**Minimum direct gap and surface energy of films with (100) faces**

The table below lists the minimum direct gap and surface energy of 17 films with (100) faces, all calculated with r2SCAN in VASP 6.6.1.

```
crystal          crystal structure    film  minimum direct gap (eV)  surface energy (J/m²)
HfWO4(100)                  P4/nmm   3.5 Å                      0.3                   1.09
ZnCd2S3(100)                    C2  12.0 Å                      2.2                   0.47
Ga5As2P3(100)                   C2   8.7 Å                      1.3                   1.25
Hg3Te2Se(100)                I-4m2   6.8 Å                      0.8                   0.18
GeSnO4(100)                P-42_1m   9.2 Å                      2.3                   1.27
GaIn2SbAs2(100)               Imm2   4.3 Å                      1.8                   0.45
Al2BAsP2(100)                I-4m2   7.3 Å                      1.1                   0.86
Pb4Te3S(100)                  C2/m   7.3 Å                      0.6                   0.59
Mg5ZnO6(100)                  C2/m  19.0 Å                      4.0                   1.08
Ga2InSb3(100)                I-4m2   6.6 Å                      0.4                   0.54
Mg2Ge3O8(100)                 C2/m   9.7 Å                      4.2                   0.95
Sr2MgWO6(100)                 I4/m   8.3 Å                      2.1                   1.52
ZnCd2Te3(100)                 Imm2   8.9 Å                      2.0                   0.27
RbAuI3(100)                   C2/m  17.6 Å                      0.9                   0.13
SrCl2(100)                    Pnnm   6.6 Å                      5.9                   0.29
SiO2(100)                 I4_1/amd   5.3 Å                      5.1                   1.44
B3P2N(100)                    Imm2   7.5 Å                      1.5                   1.21
```

- In this table there is no clear relation between surface energy and minimum direct gap.
- Of the crystals listed, SrCl2(100) has the largest minimum direct gap, at 5.9 eV, whilst HfWO4(100) has the smallest, at 0.3 eV.
- Averaged over the 3 crystals that contain magnesium, the minimum direct gap is 3.4 eV. For the remainder the average is 1.9 eV.